The table below gives the minimum direct gap and formation energy of 8 crystals of space group P2_1/m that contain sulfur, calculated with PBE+D3(BJ) in Quantum ESPRESSO. Unlike the other columns, the mean atomic mass is taken from the formula, not calculated.

```json
[
  {"crystal": "AuSO3", "minimum direct gap (eV)": 0.391, "mean atomic mass (u)": 55.4, "formation energy (eV/atom)": -0.386},
  {"crystal": "BiSbS3", "minimum direct gap (eV)": 0.462, "mean atomic mass (u)": 85.4, "formation energy (eV/atom)": -0.417},
  {"crystal": "SnSeS", "minimum direct gap (eV)": 0.859, "mean atomic mass (u)": 76.6, "formation energy (eV/atom)": -0.448},
  {"crystal": "SbSI", "minimum direct gap (eV)": 1.521, "mean atomic mass (u)": 93.6, "formation energy (eV/atom)": -0.510},
  {"crystal": "In2SeS", "minimum direct gap (eV)": 1.211, "mean atomic mass (u)": 85.2, "formation energy (eV/atom)": -0.534},
  {"crystal": "CuSO3", "minimum direct gap (eV)": 0.471, "mean atomic mass (u)": 28.7, "formation energy (eV/atom)": -0.550},
  {"crystal": "AgSO3", "minimum direct gap (eV)": 1.466, "mean atomic mass (u)": 37.6, "formation energy (eV/atom)": -0.552},
  {"crystal": "NaHS", "minimum direct gap (eV)": 3.349, "mean atomic mass (u)": 18.7, "formation energy (eV/atom)": -0.788}
]
```

Of all entries, AuSO3 shows the smallest minimum direct gap, 0.391 eV, while NaHS shows the largest, 3.349 eV. Crystals with a larger minimum direct gap tend to have a lower formation energy. Compare SbSI with CuSO3: the minimum direct gap is 1.521 eV for SbSI and 0.471 eV for CuSO3, so SbSI has the larger minimum direct gap. Its formation energy, however, is higher, -0.510 eV/atom against -0.550 eV/atom. Replacing one element by the next in its group moves the minimum direct gap up at some steps and down at others (CuSO3 0.471 eV, AgSO3 1.466 eV, AuSO3 0.391 eV).